### Band gap, ionisation energy and electron affinity of films with (010) faces

We calculated the band gap, ionisation energy and electron affinity of 11 films with (010) faces with PW91, using VASP. The results are listed below. These calculations start from structures relaxed with PBE.

```
crystal          crystal structure    film  band gap (eV)  ionisation energy (eV)  electron affinity (eV)
MgHf2O5(010)                  Cmcm  10.3 Å           3.55                     7.1                   3.598
Pb3TeSe2(010)                 C2/m  20.2 Å           0.39                     4.7                   4.312
GeSe2(010)                    Fdd2  16.1 Å           1.04                     5.8                   4.739
ZnAs(010)                     Pbca   7.3 Å           1.06                     4.9                   3.869
CuBiTeSe(010)               Pmc2_1   4.4 Å           0.81                     4.6                   3.834
Al3SbAs2(010)                 Imm2  18.8 Å           0.62                     4.9                   4.285
Mg2ZnSi3N6(010)                 Cm  13.8 Å           1.18                     4.6                   3.383
CsPbBr3(010)                  Pnma   9.3 Å           3.28                     6.0                   2.771
Ba2LaNbO6(010)                C2/m   6.1 Å           2.20                     4.6                   2.433
Ta2O5(010)                    Cmmm  13.1 Å           0.93                     5.7                   4.744
Ga3AlAs4(010)                   Cm  10.2 Å           0.84                     5.1                   4.234
```

Crystals with a larger band gap mostly have a smaller electron affinity. The tendency does not hold for GeSe2(010) and CuBiTeSe(010). Although GeSe2(010) has a larger band gap (1.04 eV against 0.81 eV), its electron affinity of 4.739 eV is larger than the 3.834 eV of CuBiTeSe(010). The electron affinity is largest for Ta2O5(010), at 4.744 eV, and smallest for Ba2LaNbO6(010), at 2.433 eV.